### Numerical experiment: effective electron mass, effective hole mass and minimum direct gap of crystals that contain indium

In this experiment 12 crystals that contain indium were calculated with LDA in FLEUR, and their effective electron mass, effective hole mass and minimum direct gap are set out below. No relaxation was performed at this stage. The structures had already been relaxed with PBEsol. The mean atomic mass is fixed by the composition and is not an outcome of the calculations.

```
crystal    structure  electron mass (mₑ)  hole mass (mₑ)  minimum direct gap (eV)  mean atomic mass (u)
AlIn2AsP2      I-4m2               0.068           0.141                     0.73                    66
YInN2           R-3m               0.332           0.424                     1.24                    58
Y2ScInN4         R3m               0.366           0.426                     1.41                    49
ScInN2          C2/m               0.417           0.520                     1.39                    47
ScInN2           R3m               0.206           0.969                     1.37                    47
GaInO3      P6_3/mmc               0.190           1.579                     1.72                    47
AlGaIn2O6         R3               0.234           1.688                     2.19                    42
ScInO3           R32               0.351           1.370                     3.06                    42
InBN2           P3m1               0.189           0.393                     0.85                    38
InBN2          P-4m2               0.175           0.320                     0.85                    38
Al2GaInN4      P-42m               0.214           0.498                     1.94                    37
Sc4InN5         C2/m               0.413           0.521                     1.27                    36
```

- The effective hole mass and the minimum direct gap broadly go together: crystals whose effective hole mass is larger mostly have a larger minimum direct gap.
- A departure from this is found for ScInN2 (R3m) and Al2GaInN4. Although the effective hole mass of ScInN2 (R3m) is larger (0.969 mₑ versus 0.498 mₑ), its minimum direct gap is smaller (1.37 eV versus 1.94 eV).
- No crystal in the table exceeds AlGaIn2O6 in effective hole mass (1.688 mₑ), and none falls below AlIn2AsP2 (0.141 mₑ).